Calculated maximum atomic spin moment, substitution energy and gap between filled and empty levels of hydrogen-doped crystals

Using the unnamed code at the PBEsol level, we calculated the maximum atomic spin moment, substitution energy and gap between filled and empty levels of 15 hydrogen-doped crystals. The table summarizes the results.

```
crystal  crystal structure                     defect  max. spin moment of an atom (μB)  substitution energy (eV)  gap between filled and empty levels (eV)
LiNbO3                 R-3  H-doped, cell of 40 atoms                              0.21                      4.74                                     0.399
Si2N2O              Cmc2_1  H-doped, cell of 60 atoms                              0.11                      6.62                                     0.733
ZrSiO4            I4_1/amd  H-doped, cell of 36 atoms                              0.19                      6.43                                     0.161
GeO2                P3_121  H-doped, cell of 27 atoms                              0.10                      3.97                                     0.355
BeO               wurtzite  H-doped, cell of 72 atoms                              0.07                      8.98                                     0.954
VTlO3                 Pbcm  H-doped, cell of 40 atoms                              0.54                      3.86                                     0.507
ThO2              fluorite  H-doped, cell of 24 atoms                              0.04                      6.06                                     0.000
GeNi2O4             spinel  H-doped, cell of 28 atoms                              1.57                      2.88                                     0.115
CaSeO4              I4_1/a  H-doped, cell of 24 atoms                              0.37                      3.17                                     0.881
HfO2                Pca2_1  H-doped, cell of 24 atoms                              0.09                      5.96                                     0.081
TaNbO5                P2/m  H-doped, cell of 28 atoms                              0.11                      4.44                                     0.093
SrSiO3    cubic perovskite  H-doped, cell of 40 atoms                              0.15                      5.65                                     0.039
MgAl2O4               Cmcm  H-doped, cell of 70 atoms                              0.11                      7.44                                     0.807
Ca2SiO4             I4/mmm  H-doped, cell of 35 atoms                              0.10                      6.61                                     0.000
Y2Si2O7             P2_1/m  H-doped, cell of 44 atoms                              0.09                      6.52                                     0.910
```

Across these crystals, the substitution energy does not follow the gap between filled and empty levels in any evident way.

All defects are neutral, and their energies refer to atoms exchanged with the pure elements.